# Calculated lattice parameter a and density of crystals of the WC type

Here we collect the lattice parameter a and density of 8 crystals of the WC type. The values come from calculations with PBE, run in VASP 6.6.1.

| crystal | a (Å) | density (g/cm³) |
|---|---|---|
| TiO | 2.8265 | 5.4 |
| GeTe | 4.0191 | 6.1 |
| CdPd | 3.0388 | 10.2 |
| TaP | 3.3199 | 11.0 |
| AgRu | 2.7320 | 11.1 |
| TaAs | 3.4169 | 12.1 |
| TaN | 2.9521 | 14.8 |
| HfRe | 3.1563 | 16.6 |

We find no clear link between the lattice parameter a and the density here. In this table, the lattice parameter a of GeTe is the largest, at 4.0191 Å. That of AgRu is the smallest, at 2.7320 Å. PBE usually gives volumes slightly larger than measured. Densities therefore come out slightly too low.